# Calculated minimum optical phonon frequency, lattice parameter b and formation energy of crystals of space group Immm that contain selenium

The values in the table come from PET-OMAD-S calculations in UPET and give the minimum optical phonon frequency, lattice parameter b and formation energy of 11 crystals of space group Immm that contain selenium.

| crystal | min. optical phonon at Γ (cm⁻¹) | b (Å) | formation energy (eV/atom) |
|---|---|---|---|
| Ge3TeSe2 | −90.5 | 5.700 | −0.17 |
| ZnPb2TeSe2 | −50.4 | 5.962 | −0.38 |
| Sn3TeSe2 | −37.2 | 6.088 | −0.38 |
| HgPb2TeSe2 | 26.9 | 5.999 | −0.33 |
| CdPb2TeSe2 | 30.8 | 6.045 | −0.44 |
| MgPb2TeSe2 | 36.2 | 6.036 | −0.65 |
| MgHg2Se3 | 36.3 | 5.551 | −0.45 |
| MgZn2Se3 | 43.6 | 5.343 | −0.68 |
| Ba3Se2S | 65.7 | 6.495 | −2.05 |
| Ca5Se4S | 76.2 | 5.824 | −2.08 |
| Mg5Se4S | 81.3 | 5.398 | −1.30 |

Mg5Se4S has the highest minimum optical phonon frequency in the table, 81.3 cm⁻¹, and Ge3TeSe2 has the lowest, −90.5 cm⁻¹. In most cases, a crystal with a higher formation energy has a lower minimum optical phonon frequency. An exception is HgPb2TeSe2: its formation energy of −0.33 eV/atom is higher than that of ZnPb2TeSe2 (−0.38 eV/atom), while its minimum optical phonon frequency of 26.9 cm⁻¹ is higher than that of ZnPb2TeSe2 (−50.4 cm⁻¹). The series ZnPb2TeSe2 −50.4 cm⁻¹, CdPb2TeSe2 30.8 cm⁻¹, HgPb2TeSe2 26.9 cm⁻¹ replaces one element by the next one down its group, but the minimum optical phonon frequency does not change in one direction throughout.

Whenever the table shows a negative phonon frequency, the value corresponds to an imaginary frequency and signals that this form of the structure is not stable.